Crystals of space group R3m, calculated density, formation energy and volume per atom

For 10 crystals of space group R3m, SevenNet calculations at the SevenNet-l3i5 level give the density, formation energy and volume per atom shown below.

| crystal | density (g/cm³) | formation energy (eV/atom) | volume per atom (Å³) |
|---|---|---|---|
| TiTaCN | 10.0 | −1.1283 | 10.54 |
| HfNbCN | 10.6 | −1.1276 | 11.67 |
| MgHfZn3O6 | 6.1 | −2.1572 | 12.27 |
| TiWC | 10.7 | −0.4539 | 12.63 |
| BaHfO2F2 | 7.2 | −3.4454 | 14.93 |
| Cu2AgSn | 9.0 | 0.0727 | 16.32 |
| Li4Mg2GaAu | 4.1 | −0.3428 | 17.37 |
| HgPbSeS | 8.4 | −0.2681 | 25.65 |
| Ga2SbAs | 5.3 | −0.2195 | 26.52 |
| MgZn4Te5 | 5.0 | −0.5588 | 30.54 |

As density rises, volume per atom mostly falls. Compare Cu2AgSn with MgHfZn3O6. With 9.0 g/cm³, Cu2AgSn has the higher density (against 6.1 g/cm³), yet its volume per atom of 16.32 Å³ is larger than the 12.27 Å³ of MgHfZn3O6. Density is mean atomic mass over volume per atom. For Cu2AgSn the larger volume per atom is outweighed by heavier atoms (88.42 u against 44.99 u for MgHfZn3O6), so Cu2AgSn is the denser of the two. Volume per atom ranges from 10.54 Å³ for TiTaCN to 30.54 Å³ for MgZn4Te5.